The table lists the elastic constant C12, elastic constant C33, mean nearest-neighbour distance and band gap of 11 crystals of space group I4/mmm that contain oxygen. All values come from calculations with r2SCAN in the unnamed code.

| crystal | C12 (GPa) | C33 (GPa) | mean nearest-neighbour distance (Å) | band gap (eV) |
|---|---|---|---|---|
| VO2 | 84 | 132.0 | 1.764 | 0.0 |
| Ba2Fe2Se2OF2 | 68 | 82.4 | 2.466 | 0.0 |
| Ba2Fe2Se2Cl2O | 77 | 82.2 | 2.686 | 0.0 |
| Ba2Fe2H2Se2O | 60 | 65.0 | 2.467 | 0.0 |
| Ba8Sb4H2O | 20 | 71.0 | 2.948 | 1.0 |
| Ba8As4H2O | 26 | 82.6 | 2.841 | 1.0 |
| LiAgO | 82 | 100.3 | 1.976 | 1.5 |
| Ba3Sn2O7 | 69 | 220.9 | 2.236 | 2.6 |
| BaO2 | 70 | 141.7 | 1.883 | 2.7 |
| SrO2 | 69 | 134.3 | 1.857 | 3.5 |
| Ba3Zr2O7 | 67 | 225.2 | 2.263 | 3.7 |

The table places Ba3Zr2O7 at the top in elastic constant C33 with 225.2 GPa and Ba2Fe2H2Se2O at the bottom with 65.0 GPa. A larger band gap generally goes along with a higher elastic constant C33 in this table, although the trend is not strict. Compared with VO2, Ba8Sb4H2O has a larger band gap (1.0 eV against 0.0 eV) and still an elastic constant C33 that is lower (71.0 GPa against 132.0 GPa). Likewise, SrO2 has a larger band gap than Ba3Sn2O7 (3.5 eV against 2.6 eV) and still a lower elastic constant C33 (134.3 GPa against 220.9 GPa). The mean elastic constant C33 is 72.9 GPa for the 3 crystals that contain hydrogen and 139.9 GPa for all other entries.